We ran PBE calculations in VASP 6.6.1 on 12 crystals of space group Cm and collected their formation energy and effective hole mass in the table below. Unlike the other columns, the mean atomic mass is simply worked out from the formula.

| crystal | mean atomic mass (u) | formation energy (eV/atom) | hole mass (mₑ) |
|---|---|---|---|
| Zn2GaIn3O8 | 48 | -1.557 | 0.819 |
| Mg2ZnCdS4 | 44 | -1.057 | 0.569 |
| Mg2ZnCdSe4 | 68 | -0.947 | 0.429 |
| Al3Ga2BN6 | 26 | -0.890 | 0.694 |
| MgZn4Cd3Se3S5 | 64 | -0.760 | 0.403 |
| LuTa2BiSe8 | 115 | -0.665 | 0.885 |
| MnZnCd2Se4 | 83 | -0.576 | 0.143 |
| MgZnCd2Te4 | 103 | -0.551 | 0.217 |
| Al12Sb2AsP9 | 38 | -0.496 | 0.303 |
| Pb3TeSeS | 143 | -0.474 | 0.246 |
| Al5Ga3SbP7 | 43 | -0.456 | 0.289 |
| Zn2Cd2HgTe5 | 119 | -0.391 | 0.097 |

No crystal in the table has an effective hole mass above that of LuTa2BiSe8 (0.885 mₑ) or below that of Zn2Cd2HgTe5 (0.097 mₑ). Where the formation energy is higher, the effective hole mass is usually smaller. For LuTa2BiSe8 and Mg2ZnCdS4 the rule breaks down. The formation energy is -0.665 eV/atom for LuTa2BiSe8 and -1.057 eV/atom for Mg2ZnCdS4, while the effective hole mass is 0.885 mₑ for LuTa2BiSe8 and 0.569 mₑ for Mg2ZnCdS4, so the effective hole mass of LuTa2BiSe8 is larger. For the 3 entries that contain tellurium, the mean effective hole mass comes to 0.187 mₑ. For all other entries it is 0.504 mₑ.